All entries are calculated values: the distance to the site's neighbours and change in volume per atom of 10 point defects in crystals that contain cadmium, computed with PET-OMat-S using UPET 0.3.1.

```
crystal       crystal structure                      defect  mean distance to neighbours (Å)  change in volume (%)
SrCd                  CsCl type                     3.7% Zr                           3.1436                 -1.80
Mg2Cd3Te3Se2                 Cm  Br-doped, cell of 30 atoms                           2.9978                  0.37
ZnCd3Te3Se                  R3m  Ga-doped, cell of 32 atoms                           2.7161                 -0.52
Cd2Ni3Sn2                  C2/m                      25% In                           2.6984                 -0.05
Mg2CdSnSe4               P4/mmm  Al-doped, cell of 32 atoms                           2.6585                 -0.84
Zn3CdTe2Se2                Cmm2  Ga-doped, cell of 32 atoms                           2.5990                 -0.65
CdSiAs2                   I-42d   S-doped, cell of 32 atoms                           2.5793                 -0.18
Cd3HgS4                   P-43m  Ag-doped, cell of 32 atoms                           2.5443                 -0.35
Cd3Hg2Te3Se2                R3m                     11.1% P                           2.5093                 -2.26
ZnCdSnO4                   Imma  Sb-doped, cell of 28 atoms                           2.0944                  1.01
```

The change in volume per atom ranges from -2.26 % for Cd3Hg2Te3Se2 with 11.1% P to 1.01 % for Sb-doped ZnCdSnO4. Neither a rising nor a falling trend of the change in volume per atom with the distance to the site's neighbours can be identified in these data. Although the distance to the site's neighbours of Ag-doped Cd3HgS4, 2.5443 Å, is almost equal to that of Cd3Hg2Te3Se2 with 11.1% P, 2.5093 Å, their changes in volume per atom differ clearly, at -0.35 % and -2.26 %.